## Gap between filled and empty levels and maximum atomic spin moment of selenium vacancies

The table lists gap between filled and empty levels and maximum atomic spin moment for 6 selenium vacancies, calculated with PBE in CP2K 2026.2. The calculations start from structures that had previously been relaxed with PBEsol.

```
crystal	crystal structure	defect	gap between filled and empty levels (eV)	max. spin moment of an atom (μB)
Sn3Pb5Se8	P2/m	Se vacancy (site 3 of 5), cell of 31 atoms	0.000	0.000
HfSeS	–	Se vacancy, sheet, cell of 35 atoms	0.000	0.000
KFeSe2	C2/c	Se vacancy, cell of 31 atoms	0.530	3.065
MnGeP2Se6	–	Se vacancy, sheet, cell of 29 atoms	0.437	4.621
MnBi2Se4	C2/m	Se vacancy (site 3 of 4), cell of 27 atoms	0.190	4.623
K6MnSe4	P6_3mc	Se vacancy (7-fold site), cell of 43 atoms	0.000	4.756
```

The mean maximum atomic spin moment is 4.667 μB for the 3 crystals that contain manganese and 1.022 μB for all other entries. No clear connection between gap between filled and empty levels and maximum atomic spin moment can be seen among these crystals.